I ran r2SCAN calculations in VASP 6.6.1 for 14 crystals of space group P2 that contain oxygen, and the table collects their band gap and lattice parameter a.

```
crystal       band gap (eV)  a (Å)
NbSiO4                  0.0  5.600
LaTiTaNbO8              0.4  5.064
AlInAg2W4O16            2.3  4.989
Hf2N2O                  2.5  5.753
HfTiSi2O8               3.0  5.207
Hf2TiGeO8               3.5  5.428
Nb2GaInO8               3.6  4.725
LaYNb2O8                3.8  5.197
Lu2TaNbO8               4.0  5.064
LaLuTa2O8               4.5  5.167
LuYTa2O8                4.5  5.094
TiSiGeO6                4.7  5.276
HfSiGeO6                5.1  5.313
ZrSiGeO6                5.2  5.313
```

Of all entries, Hf2N2O has the largest lattice parameter a, at 5.753 Å, and Nb2GaInO8 has the smallest, at 4.725 Å. I see no clear relation between band gap and lattice parameter a in this table. The 4 crystals that contain hafnium have a mean lattice parameter a of 5.425 Å. The others average 5.149 Å.